**Mean nearest-neighbour distance and density for a set of crystals that contain niobium**

Below are the mean nearest-neighbour distance and density of 18 crystals that contain niobium. All values were calculated with PBEsol, using CP2K 2026.2.

```
crystal      structure  mean nearest-neighbour distance (Å)  density (g/cm³)
TiNbIr6          P-6m2                                2.707            18.69
NbW7             P-4m2                                2.596            17.73
Nb3Ga2W3           R32                                2.588            12.62
YNbPt2            Amm2                                2.760            12.56
Nb4ZnPt           C2/m                                2.795            10.44
TaNbCrMoC2        P3m1                                2.083            10.02
HfNb3C4           Pmmn                                2.236             9.22
Nb2Cu3Ag          P3m1                                2.664             9.07
NbAs            I4_1md                                2.623             7.95
NbW2MoSi8         Cmmm                                2.618             7.88
ZrTi3Nb2N6        P3m1                                2.148             6.83
Ba3SrTaNbO9       P3m1                                2.173             6.52
KNaTaNbO6        F-43m                                2.141             5.77
Nb2WSnS8          C2/m                                2.445             4.93
NbSiC2            P3m1                                1.956             4.93
LaNbSi2O8        I-4m2                                1.751             4.82
TaNbS8            P422                                2.274             4.79
NbBS4         I4_1/amd                                2.015             3.75
```

In the table, TiNbIr6 has the highest density, at 18.69 g/cm³, and NbBS4 has the lowest density, at 3.75 g/cm³. The mean nearest-neighbour distance and the density tend to rise together. Compare Nb2WSnS8 with TaNbCrMoC2: the mean nearest-neighbour distance is 2.445 Å and 2.083 Å, so Nb2WSnS8 has the larger mean nearest-neighbour distance. The density of Nb2WSnS8 (4.93 g/cm³) is nevertheless lower than that of TaNbCrMoC2 (10.02 g/cm³). The 3 crystals that contain sulfur have a mean density of 4.49 g/cm³. The others have a mean of 9.67 g/cm³. With mean nearest-neighbour distance values of 2.596 Å and 2.618 Å, NbW7 and NbW2MoSi8 are nearly alike in this respect, yet their density is 17.73 g/cm³ and 7.88 g/cm³, respectively.